Crystals that contain oxygen: bulk modulus and Debye temperature

We report the bulk modulus and Debye temperature of 14 crystals that contain oxygen. The values were obtained from rigid-ion Morse calculations in LAMMPS.

```
crystal	bulk modulus (GPa)	elastic Debye temperature (K)
TiSi2Ge4SnO16 (Pmm2)	269.1	774.1
BaSr2Ge3O9 (P4/mmm)	196.0	587.4
Al2SnO5 (Cmcm)	190.0	628.7
MnSnO3 (R3c)	166.4	553.8
Ba2ZrSnO6 (Fm-3m)	165.5	515.6
Sr3Ti2SnO9 (P4/mmm)	163.3	595.7
Zr2CoNiO6 (R3)	152.3	480.0
MgO (wurtzite)	115.2	466.3
BaSrZrO4 (Cmcm)	114.7	422.2
ZrTiGe4O12 (C2)	111.5	521.3
Ti2GeO6 (C222)	97.8	338.6
SrCaO2 (P4/nmm)	91.8	454.9
Sr3MgO4 (P4/mmm)	82.8	414.1
BaLi2O2 (I4_1/amd)	49.1	301.7
```

Crystals with a higher Debye temperature tend to have a higher bulk modulus as well. A departure from this pattern appears for Sr3Ti2SnO9 and MnSnO3. The Debye temperature is higher for Sr3Ti2SnO9 (595.7 K) than for MnSnO3 (553.8 K), yet the bulk modulus is lower for Sr3Ti2SnO9 (163.3 GPa) than for MnSnO3 (166.4 GPa). Another counterexample is ZrTiGe4O12. Although its Debye temperature (521.3 K) is higher than that of Zr2CoNiO6 (480.0 K), its bulk modulus (111.5 GPa) is lower than that of Zr2CoNiO6 (152.3 GPa). Separating the 5 crystals that contain tin from the rest gives mean bulk modulus values of 190.9 GPa and 112.4 GPa, respectively. TiSi2Ge4SnO16 shows the highest bulk modulus, 269.1 GPa. At the other end, BaLi2O2 has the lowest bulk modulus, 49.1 GPa.